## Point defects in crystals that contain lanthanum: maximum shift of a host atom, density of states near the Fermi level and outward shift of the neighbours

For 7 point defects in crystals that contain lanthanum, I ran r2SCAN+D3(BJ) calculations in the unnamed code and collected the maximum shift of a host atom, density of states near the Fermi level and outward shift of the neighbours in the table below.

```
crystal	crystal structure	defect	max. shift of a host atom (Å)	DOS within 0.4 eV of the Fermi level (states/eV per atom)	mean outward shift of neighbours (Å)
La2Al2I	P6_3/mmc	La vacancy, cell of 29 atoms	0.08	0.5	0.0
La4InTe3	I4/mmm	Te vacancy (site 1 of 2), cell of 31 atoms	0.05	0.5	0.0
LaSb	rock salt	Sb vacancy, cell of 31 atoms	0.06	0.3	0.1
Th3LaZn2	Fmm2	Zn vacancy, cell of 23 atoms	0.11	1.1	0.1
La2C3	I-43d	La vacancy, cell of 39 atoms	0.39	0.5	0.2
LaIrSi3	I4mm	Ir vacancy, cell of 44 atoms	0.15	0.3	0.0
LaCu7O12	Im-3	La-on-Cu antisite (4-fold site), cell of 40 atoms	0.39	0.4	0.4
```

There is a tendency for the maximum shift of a host atom to be larger where the outward shift of the neighbours is larger. Compare the Sb vacancy in LaSb with the Ir vacancy in LaIrSi3: at 0.1 Å against 0.0 Å, the outward shift of the neighbours of the Sb vacancy in LaSb is larger, while its maximum shift of a host atom of 0.06 Å is smaller than the 0.15 Å of the Ir vacancy in LaIrSi3.